Calculated values of band gaps across crystals that contain indium

We compute the band gaps of 14 crystals that contain indium with PBE, using CP2K 2026.2, and collect the results in the table below. A preceding relaxation with r2SCAN provides the crystal structures used here. The mean atomic mass does not come from the calculations but follows directly from the formula. These calculations do not show whether all of these crystals can be made, and some of them exist only on paper.

```json
[
  {"crystal": "Al3InO6", "structure": "R3", "mean atomic mass (u)": 29, "band gap (eV)": 3.74},
  {"crystal": "AlInO3", "structure": "P6_3/mmc", "mean atomic mass (u)": 38, "band gap (eV)": 2.35},
  {"crystal": "Ba4NbInO8", "structure": "C2/m", "mean atomic mass (u)": 63, "band gap (eV)": 2.59},
  {"crystal": "ScAl2InAs4", "structure": "P4/mmm", "mean atomic mass (u)": 64, "band gap (eV)": 0.00},
  {"crystal": "AlGaIn6S8", "structure": "Amm2", "mean atomic mass (u)": 65, "band gap (eV)": 0.74},
  {"crystal": "InAgS2", "structure": "I-42d", "mean atomic mass (u)": 72, "band gap (eV)": 0.39},
  {"crystal": "AlGaInAs3", "structure": "Pm", "mean atomic mass (u)": 73, "band gap (eV)": 0.44},
  {"crystal": "AlIn2As3", "structure": "Pm", "mean atomic mass (u)": 80, "band gap (eV)": 0.27},
  {"crystal": "AlIn2As3", "structure": "I-4m2", "mean atomic mass (u)": 80, "band gap (eV)": 0.28},
  {"crystal": "Al2GaIn2Sb3As2", "structure": "Pm", "mean atomic mass (u)": 87, "band gap (eV)": 0.00},
  {"crystal": "InCuSn2", "structure": "P-6m2", "mean atomic mass (u)": 104, "band gap (eV)": 0.00},
  {"crystal": "AlInAg2Te4", "structure": "I-4", "mean atomic mass (u)": 108, "band gap (eV)": 0.63},
  {"crystal": "AlGaIn6Te8", "structure": "Amm2", "mean atomic mass (u)": 113, "band gap (eV)": 0.17},
  {"crystal": "InCuAu2", "structure": "P-6m2", "mean atomic mass (u)": 143, "band gap (eV)": 0.00}
]
```

The 3 crystals that contain oxygen have a mean band gap of 2.89 eV, and the remaining ones a mean band gap of 0.27 eV. A larger band gap mostly goes with a lower mean atomic mass in this set. AlInAg2Te4 and ScAl2InAs4 illustrate a departure: the band gap is 0.63 eV for AlInAg2Te4 and 0.00 eV for ScAl2InAs4, but the mean atomic mass of AlInAg2Te4 (108 u) is higher than that of ScAl2InAs4 (64 u).